### Worked example: maximum zone-centre phonon frequency without LO shift and mean nearest-neighbour distance of crystals that contain germanium

Here 8 crystals that contain germanium are set out with their maximum zone-centre phonon frequency without LO shift and mean nearest-neighbour distance. None of these figures is measured: each was computed with rev-vdW-DF2 in VASP 6.6.1.

| crystal | structure | max. phonon at Γ, no LO shift (cm⁻¹) | mean nearest-neighbour distance (Å) |
|---|---|---|---|
| GeBi2Sb2Te7 | P-3m1 | 163.0 | 3.06 |
| SiGe2C | P-6m2 | 485.8 | 2.13 |
| Lu2Ge2O5 | P-3m1 | 486.8 | 2.26 |
| MgGeN2 | P3m1 | 797.6 | 1.89 |
| Ge7Pb | Amm2 | 257.6 | 2.54 |
| GeSnO2 | P4mm | 462.1 | 2.14 |
| GePBr | P6_3mc | 336.9 | 2.55 |
| Ge2IN | Pmn2_1 | 606.7 | 2.21 |

As a general tendency, where the mean nearest-neighbour distance is larger, the maximum zone-centre phonon frequency without LO shift is lower. This does not hold for every pair. Although the mean nearest-neighbour distance of Lu2Ge2O5 (2.26 Å) is larger than that of GeSnO2 (2.14 Å), the maximum zone-centre phonon frequency without LO shift of Lu2Ge2O5 is higher: 486.8 cm⁻¹ against 462.1 cm⁻¹. At one end of the range of mean nearest-neighbour distances stands GeBi2Sb2Te7, with 3.06 Å. At the other end is MgGeN2, with 1.89 Å.